Below are 14 crystals of two elements with their mean nearest-neighbour distance and density. The values come from PET-OMAD-S calculations in UPET 0.3.1.

| crystal | mean nearest-neighbour distance (Å) | density (g/cm³) |
|---|---|---|
| Mg3Hg (Cu3Au type) | 3.08 | 5.47 |
| Al3Mo (I4/mmm) | 2.68 | 4.93 |
| ZrTi (P-6m2) | 2.92 | 5.91 |
| LaAl4 (I4/mmm) | 2.72 | 4.00 |
| Zr3Al (Cu3Au type) | 3.06 | 6.16 |
| PtIr7 (Cmmm) | 2.70 | 22.62 |
| Ti3Sn (Cu3Au type) | 2.91 | 6.27 |
| Nb3Sn (Pm-3n) | 2.71 | 9.08 |
| Cs2O (R-3m) | 2.80 | 4.67 |
| AlAg3 (I4/mmm) | 2.83 | 9.00 |
| SiS2 (Pa-3) | 2.33 | 3.32 |
| TaAu3 (Fm-3m) | 2.80 | 19.01 |
| WB (Cmcm) | 2.09 | 15.71 |
| Ni3Sn (Pmmn) | 2.52 | 9.86 |

The density does not follow the mean nearest-neighbour distance in any evident way in these data.